Progress table: elastic constant C13 and elastic constant C33 of crystals of space group P6_3/mmc

Below are the elastic constant C13 and elastic constant C33 for 6 crystals of space group P6_3/mmc. I obtained every value from GFN1-xTB calculations run in tblite 0.8.0.

```
crystal  C13 (GPa)  C33 (GPa)
Pd           137.0     177.10
Ti4MoN3      129.8     337.11
SiSn          48.5     122.59
WS2           15.2      81.89
WSe2          11.9      77.22
BN             1.3      10.65
```

As far as I can see, the elastic constant C33 tends to follow the elastic constant C13: where the elastic constant C13 is higher, the elastic constant C33 is usually higher too. The trend does not hold for Pd and Ti4MoN3. Although the elastic constant C13 of Pd is higher (137.0 GPa compared with 129.8 GPa), its elastic constant C33 of 177.10 GPa is lower than the 337.11 GPa of Ti4MoN3.